For 8 crystals of space group P3m1, volume per atom and formation energy were computed at the PBEsol level using VASP and are summarized in the table. Mean atomic masses are derived from the formulae and do not result from the calculations.

| crystal | volume per atom (Å³) | formation energy (eV/atom) | mean atomic mass (u) |
|---|---|---|---|
| AlCdCuO3 | 10.501 | −1.4900 | 41.8 |
| Nb6WC2O5 | 11.746 | −1.2410 | 60.4 |
| HfAl2WN4 | 9.793 | −0.9429 | 59.0 |
| Cd4Hg2SeS5 | 25.589 | −0.4560 | 90.8 |
| ZrHfW2C2 | 13.952 | −0.4253 | 110.2 |
| Ga5InSbAs5 | 24.581 | −0.2392 | 80.0 |
| Hg3TeSe2 | 30.874 | −0.1621 | 147.9 |
| Rh3Mo7 | 14.907 | 0.1378 | 98.0 |

The data show a general trend of volume per atom rising with mean atomic mass. For ZrHfW2C2 and Cd4Hg2SeS5 the trend does not hold: ZrHfW2C2 has the higher mean atomic mass (110.2 u, 90.8 u for Cd4Hg2SeS5), and its volume per atom of 13.952 Å³ is smaller than the 25.589 Å³ of Cd4Hg2SeS5. The volume per atom averages 11.830 Å³ over the 3 entries that contain tungsten and 21.290 Å³ over all other entries. The synthesisability of these crystals is outside the scope of such calculations. Some have not been prepared and are known only theoretically.